The table below lists the band gap, formation energy, maximum zone-centre phonon frequency without LO shift and density of 7 crystals that contain bromine, calculated with vdW-DF-cx in SIESTA 5.4.2.

| crystal | structure | band gap (eV) | formation energy (eV/atom) | max. phonon at Γ, no LO shift (cm⁻¹) | density (g/cm³) |
|---|---|---|---|---|---|
| Cs3BrCl2 | Immm | 4.716 | -2.31 | 118.17 | 3.484 |
| Sc2Br3F3 | R3 | 2.978 | -3.16 | 401.74 | 3.627 |
| Sc2I3Br3 | R3 | 1.867 | -2.09 | 278.88 | 4.590 |
| Ba2Br2O | Ibam | 3.455 | -2.86 | 420.42 | 4.860 |
| AgAsBr4 | C2/m | 1.019 | -0.69 | 222.25 | 4.968 |
| Zn2BrN | P3m1 | 0.211 | -0.38 | 588.33 | 5.267 |
| CuAuIBr | Pmm2 | 0.183 | -0.10 | 150.27 | 6.756 |

No clear relation between the density and the maximum zone-centre phonon frequency without LO shift is apparent in these data.